Using the unnamed code with r2SCAN, change in volume per atom, maximum gap near the Fermi level and distance to the site's neighbours were calculated for 8 arsenic-doped crystals that contain tellurium. The table gives the results.

| crystal | crystal structure | defect | change in volume (%) | max. gap near the Fermi level (eV) | mean distance to neighbours (Å) |
|---|---|---|---|---|---|
| CdCu2SiTe4 | I-42m | As-doped, cell of 32 atoms | -1.6 | 0.71 | 2.42 |
| Ga4SnSb2Te | I-42m | As-doped, cell of 32 atoms | -2.0 | 0.40 | 2.50 |
| NbAu3Te4 | P-43m | As-doped, cell of 32 atoms | -0.7 | 1.06 | 2.52 |
| Mg2AlAgTe4 | I-42m | As-doped, cell of 40 atoms | -1.2 | 2.18 | 2.55 |
| AgInTe2 | I-42d | As-doped, cell of 32 atoms | -1.7 | 0.50 | 2.58 |
| Sb4Te4SeS | P1 | As-doped, cell of 30 atoms | -2.6 | 0.49 | 2.75 |
| BeTe | zinc blende | As-doped, cell of 54 atoms | 1.8 | 1.07 | 2.77 |
| Pb3TeS2 | P-3m1 | As-doped, cell of 24 atoms | -2.6 | 0.50 | 3.03 |

Sorting by change in volume per atom puts the crystals roughly, but not strictly, in order of rising maximum gap near the Fermi level. As-doped Ga4SnSb2Te and As-doped Pb3TeS2 go against this: As-doped Ga4SnSb2Te has the larger change in volume per atom (-2.0 % against -2.6 %), yet its maximum gap near the Fermi level is smaller, 0.40 eV against 0.50 eV.